# Ionisation energy, electron affinity and band gap of films that contain boron

For each of 8 films that contain boron the table gives ionisation energy, electron affinity and band gap from LDA calculations run in CP2K 2026.2. Before the property calculations, each structure was relaxed with PBE.

| crystal | crystal structure | film | ionisation energy (eV) | electron affinity (eV) | band gap (eV) |
|---|---|---|---|---|---|
| LaB5C(110) | P4mm | 5.9 Å | 5.076 | 4.8 | 0.2 |
| AlBSbAs(11-20) | R3m | 7.8 Å | 4.824 | 4.5 | 0.3 |
| BAs(110) | zinc blende | 10.2 Å | 5.323 | 4.8 | 0.5 |
| AlGaInBSb4(010) | Cm | 8.5 Å | 4.987 | 4.2 | 0.8 |
| BP(10-10) | wurtzite | 5.5 Å | 5.763 | 4.8 | 1.0 |
| BN(110) | zinc blende | 12.8 Å | 7.068 | 4.7 | 2.4 |
| AlBN2(11-20) | P3m1 | 8.6 Å | 5.374 | 2.6 | 2.8 |
| LaBO3(010) | P2_1/m | 10.3 Å | 6.610 | 2.8 | 3.8 |

Sorting by band gap roughly sorts by ionisation energy as well, with higher ionisation energies mostly among crystals of larger band gap. An exception: AlBSbAs(11-20) has a larger band gap than LaB5C(110) (0.3 eV against 0.2 eV), yet its ionisation energy is lower (4.824 eV against 5.076 eV). No crystal in the table exceeds LaBO3(010) in band gap (3.8 eV), and none falls below LaB5C(110) (0.2 eV).